Calculated values of the band gap and electronic permittivity for 9 crystals of four elements are collected in the table. The calculations used PBE in Quantum ESPRESSO.

```
crystal            band gap (eV)  electronic relative permittivity
KNaTiF6 (F-43m)            4.793                               2.1
Ca2Zn2SeS3 (P3m1)          1.578                               5.1
ZrTiSi2O8 (P3)             4.136                               2.6
Rb4PdPtC4 (C2/m)           1.316                               5.7
GaInB2N4 (Pm)              1.852                               6.3
La2TiZnO6 (R-3)            3.108                               5.6
K4Ag2SbAs (Amm2)           1.133                               7.1
Al2CuAgS4 (I-4)            1.558                               6.3
Cd4P6ICl (C2)              1.082                               9.6
```

In most cases, a crystal with a larger band gap has a lower electronic permittivity. The tendency does not hold for GaInB2N4 and Rb4PdPtC4: GaInB2N4 has the larger band gap, 1.852 eV against 1.316 eV, but a higher electronic permittivity, 6.3 against 5.7.